# Calculated change in volume per atom and distance to the site's neighbours of bismuth-doped crystals

Listed below are 8 bismuth-doped crystals with their change in volume per atom and distance to the site's neighbours. All values were calculated with PBEsol, using VASP.

```
crystal     crystal structure                                                                defect  change in volume (%)  mean distance to neighbours (Å)
Pb3TeSe2                P-3m1  Bi-doped, −1.5% biaxial strain in the (0001) plane, cell of 24 atoms                  -0.1                             3.16
Y3ScO6                     R3                                            Bi-doped, cell of 30 atoms                   1.4                             2.37
Pb3SeS2                  P2/m                                            Bi-doped, cell of 24 atoms                   1.0                             3.08
Mg5ZnO6                  Cmmm                                            Bi-doped, cell of 24 atoms                  10.3                             2.33
Li4Mg2SiSn               Cmm2                                            Bi-doped, cell of 32 atoms                   1.3                             3.11
Zn2BeCd3S6               P3m1                                            Bi-doped, cell of 36 atoms                   1.4                             2.71
SnPb3Te4                  R3m                                            Bi-doped, cell of 32 atoms                   0.2                             3.22
InSb              zinc blende                                            Bi-doped, cell of 32 atoms                   0.6                             2.89
```

Crystals with a larger change in volume per atom mostly have a smaller distance to the site's neighbours. Bi-doped Li4Mg2SiSn and Bi-doped InSb are an exception. The change in volume per atom of Bi-doped Li4Mg2SiSn, 1.3 %, exceeds that of Bi-doped InSb, 0.6 %, yet the distance to the site's neighbours of Bi-doped Li4Mg2SiSn is larger: 3.11 Å against 2.89 Å. Bi-doped Mg5ZnO6 has the largest change in volume per atom in the table, at 10.3 %, and Bi-doped Pb3TeSe2 the smallest, at -0.1 %.